**Computed values for crystals of space group P4mm that contain arsenic: maximum zone-centre phonon frequency without LO shift and lattice parameter a**

Each row of the table is one of 11 crystals of space group P4mm that contain arsenic. The maximum zone-centre phonon frequency without LO shift and lattice parameter a are given for each. The calculations used PET-MAD-S 1.6 and were run in UPET.

| crystal | max. phonon at Γ, no LO shift (cm⁻¹) | a (Å) |
|---|---|---|
| BaSn2AsP | 226.4 | 5.17 |
| CsY2AsC | 356.7 | 4.78 |
| BaCd2AsP | 269.4 | 4.49 |
| In3Au3As2N2 | 538.2 | 4.26 |
| BaZn2AsP | 299.8 | 4.22 |
| La2AsClF2 | 287.8 | 4.20 |
| Ag4SbAs | 160.1 | 4.16 |
| Zn4SbAs | 166.2 | 4.14 |
| AlAg2Ir2As | 376.2 | 4.05 |
| AlPt2Ir2As | 459.0 | 3.92 |
| Cu4SbAs | 209.1 | 3.91 |

For BaSn2AsP the lattice parameter a is 5.17 Å. No crystal in the table goes above that. For Cu4SbAs it is 3.91 Å, and none goes below. Look at the maximum zone-centre phonon frequency without LO shift and lattice parameter a columns side by side. No clear trend appears in this set. The mean lattice parameter a is 4.63 Å for the 3 crystals that contain phosphorus. It is 4.18 Å for the others in the table.